The electron affinity, minimum direct gap and ionisation energy reported here for 14 films that contain arsenic are calculated values. I obtained them with MS2, as implemented in VASP, and list them in the table. Before these calculations, I had relaxed all structures with PBEsol.

| crystal | crystal structure | film | electron affinity (eV) | minimum direct gap (eV) | ionisation energy (eV) |
|---|---|---|---|---|---|
| Ge15As2N18(0001) | – | 8 Å, As at the surface | 4.530 | 1.25 | 5.75 |
| Al5As4P(100) | I-4m2 | 8.0 Å | 4.279 | 1.86 | 5.72 |
| AlAs(110) | zinc blende | 14.1 Å | 4.508 | 1.59 | 5.63 |
| Al3In2As5(100) | Imm2 | 4.1 Å | 3.645 | 1.99 | 5.63 |
| AlGa4AsP4(100) | Imm2 | 5.8 Å | 5.040 | 0.85 | 5.50 |
| AlIn4AsP4(11-20) | R3m | 6.2 Å | 4.706 | 0.83 | 5.43 |
| Al2GaIn3As3P3(010) | Cm | 6.1 Å | 4.752 | 0.87 | 5.38 |
| Al6SbAs3P2(010) | Cm | 18.1 Å | 4.402 | 1.38 | 5.36 |
| Al2In3As4N(010) | R3m | 8.1 Å | 4.359 | 0.92 | 5.28 |
| Al2SbAs(11-20) | P3m1 | 10.4 Å | 3.952 | 1.50 | 5.23 |
| CdGeAs2(110) | I-42d | 6.3 Å | 4.788 | 0.56 | 5.21 |
| AlIn2SbAs2(11-20) | P3m1 | 8.7 Å | 3.963 | 1.24 | 5.11 |
| In3SbAsP(11-20) | P3m1 | 6.5 Å | 4.596 | 0.62 | 5.01 |
| AlBBiAs(11-20) | R3m | 7.9 Å | 4.139 | 0.97 | 4.84 |

The calculated minimum direct gap is smallest for CdGeAs2(110), with 0.56 eV, and largest for Al3In2As5(100), with 1.99 eV. On the whole, the minimum direct gap falls as the electron affinity rises: where the electron affinity is larger, the minimum direct gap is mostly smaller. An exception is AlAs(110): its electron affinity of 4.508 eV is larger than that of AlIn2SbAs2(11-20) (3.963 eV), but its minimum direct gap is larger, 1.59 eV compared with 1.24 eV. I also find the opposite behaviour for Ge15As2N18(0001) and Al2In3As4N(010), where the larger electron affinity belongs to Ge15As2N18(0001) (4.530 eV, compared with 4.359 eV for Al2In3As4N(010)) but the minimum direct gap of Ge15As2N18(0001), 1.25 eV, is larger than the 0.92 eV obtained for Al2In3As4N(010).